For 14 films with (001) faces that contain oxygen, the table lists the mean nearest-neighbour distance, electron affinity and band gap as computed with PBEsol. I ran all calculations in CP2K.

```
crystal        crystal structure                     film  mean nearest-neighbour distance (Å)  electron affinity (eV)  band gap (eV)
ZrTiO4(001)                 P2_1                    5.1 Å                               1.8779                    1.85           2.79
Ba2SnO4(001)                   –  13 Å, Ba at the surface                               2.2743                    1.29           2.30
Sn3S2O4(001)                   –    8 Å, S at the surface                               2.1541                    5.92           0.77
LiScO2(001)             P4_12_12                    4.9 Å                               1.9024                    1.61           3.34
TaAlO4(001)                 P2/c                    7.3 Å                               1.8693                    3.56           3.09
SnO2(001)                      –    8 Å, O at the surface                               2.0429                    6.69           0.64
LuScO3(001)                 C2/m                    5.9 Å                               2.0906                    2.29           3.63
GeO2(001)                 rutile                    4.3 Å                               1.8073                    6.61           0.43
Hf3TiO8(001)                Immm                   10.0 Å                               1.9670                    5.48           1.59
HfO2(001)                 rutile                    6.4 Å                               1.9267                    2.15           4.33
LaNbO4(001)               I4_1/a                    8.8 Å                               1.9566                    2.99           3.88
ZrGeO4(001)               I4_1/a                   10.5 Å                               1.8510                    3.89           3.69
TiO2(001)               I4_1/amd                    4.8 Å                               1.9192                    4.43           1.75
Sn3Se2O4(001)                  –   8 Å, Se at the surface                               2.1858                    5.33           0.55
```

Across the table, the band gap and the electron affinity broadly move in opposite directions. An exception is found for LaNbO4(001) and Ba2SnO4(001): the band gap of LaNbO4(001) is larger (3.88 eV against 2.30 eV), yet its electron affinity is larger (2.99 eV against 1.29 eV). I find a mean band gap of 1.06 eV for the 4 crystals that contain tin, and of 2.85 eV for all others. In terms of band gap, HfO2(001) (4.33 eV) and GeO2(001) (0.43 eV) mark the two ends of the set.